For 12 films with (100) faces, the work function, density of states near the Fermi level and mean nearest-neighbour distance were calculated with PBEsol, using the unnamed plane-wave code. The values are given in the table below.

| crystal | crystal structure | film | work function (eV) | DOS within 0.2 eV of the Fermi level (states/eV per atom) | mean nearest-neighbour distance (Å) |
|---|---|---|---|---|---|
| Cs2NF(100) | Imm2 | 5.6 Å | 1.57 | 1.272 | 2.475 |
| Fe5Ni2(100) | C2/m | 8.2 Å | 4.76 | 1.133 | 2.390 |
| V8N(100) | P4_2/mnm | 12.9 Å | 4.77 | 1.085 | 2.184 |
| Co3Pd2PtO6(100) | C2/m | 4.9 Å | 4.91 | 1.083 | 1.887 |
| Ni4Mo(100) | I4/m | 11.3 Å | 4.86 | 0.966 | 2.441 |
| TiGe2(100) | Fddd | 3.7 Å | 4.07 | 0.769 | 2.519 |
| RuWN(100) | P4/nmm | 7.0 Å | 4.66 | 0.665 | 2.183 |
| InNiAg(100) | I4mm | 7.9 Å | 4.29 | 0.595 | 2.588 |
| ThCoSi3(100) | I4mm | 10.3 Å | 4.03 | 0.420 | 2.390 |
| Ti3CN2(100) | C2/m | 13.5 Å | 3.67 | 0.344 | 2.059 |
| Al2NiPt(100) | P2_1 | 14.2 Å | 4.54 | 0.273 | 2.455 |
| Ca2CuO3(100) | Immm | 9.7 Å | 3.04 | 0.211 | 2.000 |

The work function and the mean nearest-neighbour distance do not appear to be related in any clear way here. The smallest mean nearest-neighbour distance is obtained for Co3Pd2PtO6(100), with 1.887 Å, and the largest for InNiAg(100), with 2.588 Å.